Calculations with UPET at the PET-OMat-S+D3(BJ) level have now been completed for 15 crystals of three elements, and the table gives their Young's modulus, bulk modulus, mean nearest-neighbour distance and maximum zone-centre phonon frequency without LO shift.

| crystal | structure | Young's modulus (GPa) | bulk modulus (GPa) | mean nearest-neighbour distance (Å) | max. phonon at Γ, no LO shift (cm⁻¹) |
|---|---|---|---|---|---|
| BeWO4 | F-43m | 77.5 | 83.8 | 1.649 | 1049.7 |
| MoTeS | R3m | 91.1 | 70.5 | 2.516 | 427.0 |
| AlInAs2 | P-4m2 | 79.4 | 63.0 | 2.512 | 348.0 |
| W2TeS3 | Pmc2_1 | 94.7 | 57.2 | 2.459 | 414.6 |
| WMoTe4 | C2/m | 87.7 | 52.3 | 2.718 | 278.3 |
| Cd2TeSe | R3m | 32.3 | 43.0 | 2.696 | 174.5 |
| ZrHf2S6 | C2/m | 70.1 | 42.1 | 2.538 | 336.2 |
| ZrSn4S10 | P-3m1 | 60.1 | 39.2 | 2.577 | 360.0 |
| Bi6TeSe5 | P3m1 | 45.0 | 38.5 | 2.965 | 166.5 |
| BiSbSe2 | P3m1 | 47.2 | 36.8 | 2.889 | 185.6 |
| Sn3SeS5 | Cm | 49.7 | 35.0 | 2.592 | 327.4 |
| In2TeSe | P-6m2 | 31.2 | 25.9 | 2.752 | 210.3 |
| CsHgSb | P6_3/mmc | 31.9 | 21.1 | 3.235 | 125.4 |
| CaCdCl4 | C2/m | 23.7 | 18.9 | 2.677 | 253.2 |
| K2NiCl4 | P4/mmm | 26.1 | 15.9 | 2.483 | 352.6 |

- Among these crystals, BeWO4 has the highest maximum zone-centre phonon frequency without LO shift (1049.7 cm⁻¹) and CsHgSb the lowest (125.4 cm⁻¹).
- With some exceptions, the crystals whose maximum zone-centre phonon frequency without LO shift is higher show a smaller mean nearest-neighbour distance.
- For MoTeS and K2NiCl4, things go the other way: MoTeS leads in maximum zone-centre phonon frequency without LO shift with 427.0 cm⁻¹ against 352.6 cm⁻¹, but its mean nearest-neighbour distance is larger, at 2.516 Å compared with 2.483 Å.
- Taking the 3 crystals that contain tungsten separately, their mean maximum zone-centre phonon frequency without LO shift is 580.9 cm⁻¹, and that of the others 272.2 cm⁻¹.